# Computed transverse speed of sound, density, mean nearest-neighbour distance and estimated Vickers hardness for a set of crystals that contain indium

The table below collects the transverse speed of sound, density, mean nearest-neighbour distance and estimated Vickers hardness of 9 crystals that contain indium, all of which were calculated with PET-OMAD-S in UPET 0.3.1.

```
crystal      structure  transverse speed of sound (km/s)  density (g/cm³)  mean nearest-neighbour distance (Å)  estimated Vickers hardness (GPa)
In6SbAsP4         C222                              2.26              5.1                                2.584                               4.0
Al2In2SbAs3        R3m                              2.40              4.8                                2.562                               4.2
Ga3InSb3P          R3m                              2.17              5.4                                2.526                               3.9
AlGaIn4As5P         Cm                              2.37              5.1                                2.524                               4.4
In3BSb2As2        Amm2                              1.95              5.8                                2.452                               3.3
Al2InP3          I-4m2                              3.31              3.3                                2.401                               5.5
AlIn5As2N4          Cm                              2.56              6.1                                2.147                               6.0
GaIn3AsN3         Amm2                              2.51              6.4                                2.125                               6.1
AlGa2In2N5        C222                              3.50              6.1                                1.990                              11.3
```

The highest estimated Vickers hardness in the table is found for AlGa2In2N5, namely 11.3 GPa, and the lowest for In3BSb2As2, namely 3.3 GPa. As a rough tendency, rather than a strict rule, the estimated Vickers hardness is higher for those crystals whose transverse speed of sound is higher. The comparison between Al2InP3 and GaIn3AsN3 does not fit this picture. The transverse speed of sound of Al2InP3 is 3.31 km/s, higher than the 2.51 km/s of GaIn3AsN3, but the estimated Vickers hardness of Al2InP3 is lower, at 5.5 GPa compared with 6.1 GPa. Taken as a group, the 3 crystals that contain nitrogen show a mean estimated Vickers hardness of 7.8 GPa, compared with 4.2 GPa for the others. Calculations like these leave open whether all of the crystals can be produced, and a number of them have so far existed only on paper.